For 9 crystals of two elements, the table gives the density of states near the Fermi level, maximum zone-centre phonon frequency without LO shift and mean nearest-neighbour distance as we calculate them with PBEsol+SOC, using the unnamed code.

\begin{tabular}{lrrrr}
\hline
crystal & structure & DOS within 0.2 eV of the Fermi level (states/eV per atom) & max. phonon at Γ, no LO shift (cm⁻¹) & mean nearest-neighbour distance (Å) \\
\hline
TaAl3 & I4/mmm & 0.2 & 360 & 2.707 \\
In2O & Pn-3m & 0.5 & 315 & 2.175 \\
ThP & CsCl type & 0.7 & 208 & 3.037 \\
AuSn & NiAs type & 0.3 & 166 & 2.804 \\
ThAs & CsCl type & 0.8 & 146 & 3.119 \\
ThSb & CsCl type & 1.0 & 122 & 3.297 \\
ThSn & CsCl type & 1.5 & 118 & 3.310 \\
ThBi & CsCl type & 1.1 & 104 & 3.360 \\
LaHg & CsCl type & 1.4 & 79 & 3.315 \\
\hline
\end{tabular}

TaAl3 gives the lowest density of states near the Fermi level we find in this table, 0.2 states/eV per atom, while ThSn gives the highest density of states near the Fermi level, 1.5 states/eV per atom. As a tendency, the table pairs a higher density of states near the Fermi level with a lower maximum zone-centre phonon frequency without LO shift. In2O and AuSn go against this tendency: In2O has the higher density of states near the Fermi level (0.5 states/eV per atom against 0.3 states/eV per atom), yet its maximum zone-centre phonon frequency without LO shift is higher, 315 cm⁻¹ against 166 cm⁻¹.